## Computed shear modulus and formation energy of crystals that contain cobalt

Listed are 13 crystals that contain cobalt with their shear modulus and formation energy, as calculated in UPET with PET-OMat-S.

\begin{tabular}{lrrr}
\hline
crystal & structure & shear modulus (GPa) & formation energy (eV/atom) \\
\hline
CoPb2 & I4/mcm & 23 & 0.2970 \\
Co2NiRu3 & Cmmm & 125 & 0.1752 \\
Co3Ni3Ru2 & P-4m2 & 93 & 0.1553 \\
Co10NiRh5 & Pm & 87 & 0.0256 \\
Fe3Co2Ni & Cmmm & 56 & -0.0122 \\
Co9Ni2Pt & P4/mmm & 98 & -0.0125 \\
MgCo6Sn6 & P6/mmm & 50 & -0.0422 \\
FeCoPtMo & P4/nmm & 90 & -0.1100 \\
Co3Ge2SeS & R3m & 53 & -0.1943 \\
HfCoBi & half-Heusler & 69 & -0.3373 \\
CoRuSiGe & Pm & 84 & -0.3397 \\
Co3Pd2Si10 & R-3m & 44 & -0.3564 \\
CoRuSiGe & P2\_1 & 76 & -0.3767 \\
\hline
\end{tabular}

Sorting by shear modulus gave no clear order in formation energy. Averaged over the 3 crystals that contain silicon, the formation energy was -0.3576 eV/atom. For the rest it was -0.0055 eV/atom. The highest formation energy was found for CoPb2, at 0.2970 eV/atom. The lowest formation energy was that of CoRuSiGe (P2_1), at -0.3767 eV/atom.